# Computed density and mean nearest-neighbour distance across crystals of space group C2/m that contain carbon

We calculate density and mean nearest-neighbour distance for 17 crystals of space group C2/m that contain carbon with r2SCAN, using the unnamed code, and list them below. Unlike the other values, the mean atomic mass follows directly from the formula.

```
crystal	density (g/cm³)	mean atomic mass (u)	mean nearest-neighbour distance (Å)
Hf6C5N	12.8	95.4	2.307
Zr6C5	6.4	55.2	2.272
Hf2TaNbC4	12.0	84.9	2.258
Hf2TiNbC4	9.8	68.2	2.240
ZrTa4C5	12.7	87.5	2.225
Hf2Nb4C3	9.6	85.0	2.204
Ta6C5	14.4	104.2	2.154
Nb4V2C3	7.2	56.6	2.120
Si5C	2.5	25.4	2.106
V3CN2	6.1	32.1	2.024
LaCO	5.3	55.6	2.018
Co8B3C	7.9	43.0	1.916
Si2C	3.2	22.7	1.914
SiGeC	4.4	37.6	1.846
YCN	4.5	38.3	1.698
Li2CO3	2.3	12.3	1.540
MgZn2C3N6	3.6	22.9	1.463
```

The mean nearest-neighbour distance ranges from 1.463 Å for MgZn2C3N6 to 2.307 Å for Hf6C5N. Across the table, mean atomic masses and mean nearest-neighbour distances mostly rise together. Exceptions exist, among them Ta6C5 and Zr6C5. The mean atomic mass of Ta6C5 is higher (104.2 u versus 55.2 u), while its mean nearest-neighbour distance is smaller (2.154 Å versus 2.272 Å). The mean atomic mass hardly separates Si2C (22.7 u) from MgZn2C3N6 (22.9 u), yet the mean nearest-neighbour distance does: 1.914 Å for the first, 1.463 Å for the second.